# Sheets that contain arsenic: band gap and energy above the bulk

Listed here are 11 sheets that contain arsenic with their band gap and energy above the bulk, as calculated with rev-vdW-DF2 in Quantum ESPRESSO 7.5.

```
crystal,form,band gap (eV),energy above the bulk (J/m²)
As5P,single layer,0.4,0.48
GaAsTeSe2,2 layers,0.0,0.35
Ni2As3P2F3,2 layers,0.0,0.20
Tl3As5O9,single layer,2.0,0.81
Ge3SnAsS2Cl,single layer,0.2,0.42
TiAsI,2 layers,0.2,0.45
VGe2As,3 layers,0.0,0.73
AsN,2 layers,1.5,0.37
SnAsSe3,2 layers,0.5,0.25
As2Se3,single layer,0.7,0.40
Ti2Tl2AsPSe10,single layer,0.9,0.28
```

Between energy above the bulk and band gap there is no evident link in these data.